**Crystals that contain oxygen: calculated maximum atomic orbital moment and maximum atomic spin moment**

We calculated the maximum atomic orbital moment and maximum atomic spin moment of 13 crystals that contain oxygen with r2SCAN+SOC in VASP, and the table collects the results. Each crystal structure had been relaxed with r2SCAN beforehand. Unlike the other columns, the mean atomic mass comes directly from the formula, not from the calculations.

```
crystal             mean atomic mass (u)  max. orbital moment of an atom (μB)  max. spin moment of an atom (μB)
TaFePb2O6 (Pmm2)                      75                                0.013                               4.1
TaFePb2O6 (P4/mmm)                    75                                0.027                               4.1
IrWO4 (I4_1md)                        73                                0.145                               0.9
BaFe2SnO6 (P4/mmm)                    46                                0.019                               3.4
SrCaRu2O6 (P4/mmm)                    43                                0.009                               1.5
Sr2TiRuO6 (Fm-3m)                     42                                0.030                               1.4
Sr2YFeO6 (Fm-3m)                      42                                0.002                               2.6
Sr2LiRuO6 (I4/m)                      38                                0.075                               0.7
MnO (wurtzite)                        35                                0.002                               4.5
VO (P-62m)                            33                                0.034                               1.2
TiGaO3 (R3c)                          33                                0.032                               0.9
TiNbV2O8 (P2/m)                       31                                0.033                               1.4
Ca2LiRuO6 (I4/m)                      28                                0.082                               0.7
```

Crystals with a larger maximum atomic orbital moment mostly have a smaller maximum atomic spin moment. For TaFePb2O6 (P4/mmm) and SrCaRu2O6, the maximum atomic orbital moment is 0.027 μB and 0.009 μB, and the maximum atomic spin moment is 4.1 μB and 1.5 μB. Here the crystal with the larger maximum atomic orbital moment has the larger maximum atomic spin moment, against the tendency.